For 13 crystals of space group Amm2 that contain selenium we list here the mean nearest-neighbour distance and lattice parameter c, which were obtained from calculations with r2SCAN, carried out in GPAW.

\begin{tabular}{lrr}
\hline
crystal & mean nearest-neighbour distance (Å) & c (Å) \\
\hline
Cu6SbAsSe8 & 2.412 & 11.21 \\
ZnCdCu4Ge2Se8 & 2.420 & 11.17 \\
Cu4Hg2GeSnSe8 & 2.463 & 11.28 \\
CdCu2SnTeSe3 & 2.499 & 11.70 \\
ZnCd3Se3S & 2.526 & 11.91 \\
Mg3ZnTeSe2S & 2.530 & 11.85 \\
ZnCd3Se4 & 2.552 & 12.05 \\
ZnCd3TeSe2S & 2.570 & 12.12 \\
ZnCd3TeSe3 & 2.576 & 12.25 \\
ZnHg3TeSe2S & 2.585 & 12.30 \\
ZnCd3Te2Se2 & 2.624 & 12.42 \\
ZnCd3Te3Se & 2.653 & 12.67 \\
SnPbSeS & 2.690 & 11.97 \\
\hline
\end{tabular}

The lattice parameter c broadly follows the mean nearest-neighbour distance, so that crystals whose mean nearest-neighbour distance is larger tend to have a lattice parameter c that is larger too. The tendency does not hold everywhere. Compared with ZnCd3TeSe3, SnPbSeS has the larger mean nearest-neighbour distance (2.690 Å against 2.576 Å) but a lattice parameter c that is smaller, 11.97 Å against 12.25 Å.